### Longitudinal speed of sound and entropy at 298 K of crystals that contain calcium

Here we have 11 crystals that contain calcium, and the table gives their longitudinal speed of sound and entropy at 298 K as we calculate them with PET-OMAD-S in UPET 0.3.1.

| crystal | longitudinal speed of sound (km/s) | entropy at 298 K (J/(K·mol of atoms)) |
|---|---|---|
| CaTl3 (Cu3Au type) | 2.40 | 55 |
| CaPb3Se4 (Pm-3m) | 3.30 | 48 |
| CaPt5 (P6/mmm) | 4.35 | 40 |
| Ca2AgPd2 (Immm) | 4.04 | 40 |
| Ca6AsP2I3 (C2/m) | 4.05 | 38 |
| CaCu5 (P6/mmm) | 4.80 | 34 |
| SrCaRu4P4 (Cmmm) | 5.06 | 27 |
| Ca2NCl (R-3m) | 6.32 | 26 |
| CaAl2Si2 (P-3m1) | 6.62 | 25 |
| Ca3CdF8 (Pm-3m) | 5.96 | 25 |
| CaMg2C3N6 (C2/m) | 7.21 | 16 |

Entropy at 298 K and longitudinal speed of sound tend to pull in opposite directions here: a higher entropy at 298 K usually comes with a lower longitudinal speed of sound. Compare CaPt5 with Ca6AsP2I3. With 40 J/(K·mol of atoms) against 38 J/(K·mol of atoms), CaPt5 has the higher entropy at 298 K, yet its longitudinal speed of sound of 4.35 km/s comes out higher than the 4.05 km/s we find for Ca6AsP2I3.